# Crystals of four elements, computed volume per atom, formation energy and density

The table holds calculated volume per atom, formation energy and density of 14 crystals of four elements. Method: PBEsol. Program: GPAW 26.7.0.

\begin{tabular}{lrrrr}
\hline
crystal & structure & volume per atom (Å³) & formation energy (eV/atom) & density (g/cm³) \\
\hline
Pd3Pt2Ge2Sn3 & P3m1 & 19.720 & -0.210 & 10.20 \\
AlCuBrN & R3m & 16.459 & 0.031 & 4.65 \\
SnPbSeS & P4/mmm & 25.972 & -0.487 & 6.98 \\
AlIn6Sb2As5 & Cm & 28.906 & -0.177 & 5.47 \\
LaIn2BiO6 & P-3m1 & 15.301 & -1.964 & 7.31 \\
Hf2Ti2NbC5 & Imm2 & 11.113 & -0.877 & 9.05 \\
Cd3HgTe3S & P3m1 & 31.591 & -0.354 & 6.26 \\
InBSbN & Pmm2 & 17.675 & -0.007 & 6.14 \\
KCSN & Pbcm & 20.340 & -0.414 & 1.98 \\
ZrTa2Si9C12 & P31m & 11.485 & -0.035 & 5.12 \\
Ta2NbV3C6 & P-6 & 11.059 & -0.007 & 8.50 \\
V2ZnCdO7 & C2 & 12.871 & -1.952 & 4.59 \\
CsRbZrF6 & P-3m1 & 18.273 & -3.428 & 4.28 \\
Ti2Al3AgRu4 & P4mm & 14.175 & -0.596 & 8.07 \\
\hline
\end{tabular}

The volume per atom varies without clear relation to the density. The density follows from two numbers: the mean atomic mass and the volume per atom. Divide the first, in u, by the second, in Å³. Multiply by 1.6605. The result is in g/cm³. Cd3HgTe3S and InBSbN have nearly the same density, 6.26 g/cm³ and 6.14 g/cm³. Their volume per atom differs clearly: 31.591 Å³ against 17.675 Å³. The crystals that contain sulfur number 3. Their volume per atom is 25.968 Å³ on average, against 16.094 Å³ for the others.